Values of density, density of states near the Fermi level and lattice parameter a for crystals of space group R3 that contain gold

The density, density of states near the Fermi level and lattice parameter a shown here for 6 crystals of space group R3 that contain gold come from r2SCAN calculations run in VASP. The mean atomic mass column comes straight from the chemical formula, not from the calculations.

```json
[
  {"crystal": "InAu4Sn", "density (g/cm³)": 14.1, "DOS within 0.2 eV of the Fermi level (states/eV per atom)": 0.300, "a (Å)": 5.615, "mean atomic mass (u)": 170},
  {"crystal": "Be4InAu3", "density (g/cm³)": 11.3, "DOS within 0.2 eV of the Fermi level (states/eV per atom)": 0.212, "a (Å)": 6.646, "mean atomic mass (u)": 93},
  {"crystal": "MgBe4Au3", "density (g/cm³)": 10.3, "DOS within 0.2 eV of the Fermi level (states/eV per atom)": 0.179, "a (Å)": 6.427, "mean atomic mass (u)": 81},
  {"crystal": "InAu4Ge", "density (g/cm³)": 14.0, "DOS within 0.2 eV of the Fermi level (states/eV per atom)": 0.340, "a (Å)": 5.463, "mean atomic mass (u)": 163},
  {"crystal": "Be4CdAu3", "density (g/cm³)": 11.5, "DOS within 0.2 eV of the Fermi level (states/eV per atom)": 0.195, "a (Å)": 6.594, "mean atomic mass (u)": 92},
  {"crystal": "Au4SnSb", "density (g/cm³)": 13.7, "DOS within 0.2 eV of the Fermi level (states/eV per atom)": 0.374, "a (Å)": 5.559, "mean atomic mass (u)": 171}
]
```

The largest lattice parameter a in the table belongs to Be4InAu3, at 6.646 Å, and the smallest lattice parameter a belongs to InAu4Ge, at 5.463 Å. In most cases, the crystals with a larger lattice parameter a show a lower density of states near the Fermi level.

Be4InAu3 doesn't follow this tendency: its lattice parameter a is larger than that of MgBe4Au3 (6.646 Å against 6.427 Å), yet its density of states near the Fermi level is higher (0.212 states/eV per atom against 0.179 states/eV per atom). For the 3 crystals that contain beryllium, the mean lattice parameter a comes to 6.556 Å. The remaining crystals average 5.546 Å.